## Results for sheets that contain sulfur: minimum direct gap and electron affinity

This report covers 8 sheets that contain sulfur. For each of them I calculated the minimum direct gap and electron affinity with TPSS in VASP, and the table gives the values. The crystal structures used here had already been relaxed with PBE+D3(BJ) before I ran these calculations.

```
crystal,form,minimum direct gap (eV),electron affinity (eV)
WSeS,single layer,1.71,3.69
WMoS4,single layer,1.81,4.04
MoS2,5 layers,1.73,4.38
In2SeS,2 layers,1.39,4.46
SnS2,single layer,1.94,5.16
SnSeS,single layer,1.17,5.18
ZrHf2S6,2 layers,1.28,5.29
ZrSnS4,2 layers,1.02,6.35
```

I find the largest minimum direct gap for SnS2, at 1.94 eV, and the smallest minimum direct gap for ZrSnS4, at 1.02 eV. Broadly, a crystal with a larger electron affinity has a smaller minimum direct gap in these results. The trend does not hold for SnS2 and WSeS. Although the electron affinity of SnS2 is larger (5.16 eV compared with 3.69 eV), its minimum direct gap of 1.94 eV is larger than the 1.71 eV of WSeS. SnS2 and SnSeS have nearly the same electron affinity (5.16 eV and 5.18 eV), yet their minimum direct gap differs clearly, at 1.94 eV against 1.17 eV.